Calculations with LDA in SIESTA give the minimum direct gaps listed below for 11 crystals that contain barium. The structures entering these calculations were taken from an earlier relaxation with PBE. The mean atomic masses are obtained from the formulas, not from the calculations.

```
crystal	structure	minimum direct gap (eV)	mean atomic mass (u)
BaPt2S3	P4_12_12	1.082	103.95
Ba2TaBiO6	Fm-3m	2.666	76.06
BaSrHf2O6	Fm-3m	3.434	67.79
Ba2CaHf3O9	P4/mmm	3.704	66.28
Ba2TiSnO6	P4/mmm	1.641	53.72
BaSrZr2O6	P4/mmm	3.360	50.34
BaSrZr2O6	Fm-3m	3.038	50.34
BaHfAl2O6	P4/mmm	2.394	46.58
BaCO3	Pnma	4.093	39.47
BaZrAl2O6	P4/mmm	2.037	37.85
BaTiAl2O6	P4/mmm	0.826	33.52
```

- The minimum direct gap is largest for BaCO3, at 4.093 eV, and smallest for BaTiAl2O6, at 0.826 eV.
- Knowing the minimum direct gap of a crystal in this table gives no clear indication of its mean atomic mass.
- The series BaTiAl2O6 0.826 eV, BaZrAl2O6 2.037 eV, BaHfAl2O6 2.394 eV exchanges one element for the next heavier member of its group. At each step, the minimum direct gap becomes larger.
- For the 3 crystals that contain aluminium, the minimum direct gap averages 1.752 eV. The other crystals average 2.877 eV.